**Crystals of space group R3m: band gaps**

Here we list band gaps for 6 crystals of space group R3m. The calculations used LDA+U and were run in GPAW 26.7.0. The structures used here come from an earlier relaxation with PBEsol. Note on mean atomic mass: it is derived from the formula alone.

| crystal | mean atomic mass (u) | band gap (eV) |
|---|---|---|
| Fe2BiPO6 | 44.8 | 0.83 |
| SnSiO3 | 39.0 | 1.06 |
| BiFeO3 | 62.6 | 0.30 |
| Cr3Fe2O8 | 30.4 | 0.00 |
| Cr3Fe2Se8 | 69.2 | 0.00 |
| GaCuO2 | 41.3 | 0.00 |

Knowing the mean atomic mass of a crystal here does not help predict its band gap.